Here we have 6 crystals that contain oxygen. Their minimum direct gaps were computed with RPBE, using GPAW 26.7.0. Before these calculations, the crystal structures were relaxed with a different method, PBEsol. The mean atomic mass simply comes from the formula and is not an output of the calculations.

\begin{tabular}{lrrr}
\hline
crystal & structure & mean atomic mass (u) & minimum direct gap (eV) \\
\hline
SnO2 & P6\_222 & 50.2 & 2.2 \\
NaO & P-62m & 19.5 & 2.6 \\
TaNbO5 & P2\_1/m & 50.6 & 2.8 \\
GeO2 & I4\_1/amd & 34.9 & 3.0 \\
Sr2HfTiO6 & Fm-3m & 49.8 & 2.6 \\
NaLaSn2O6 & I-42m & 49.5 & 2.2 \\
\hline
\end{tabular}

There is no obvious pattern linking the minimum direct gap to the mean atomic mass in these results.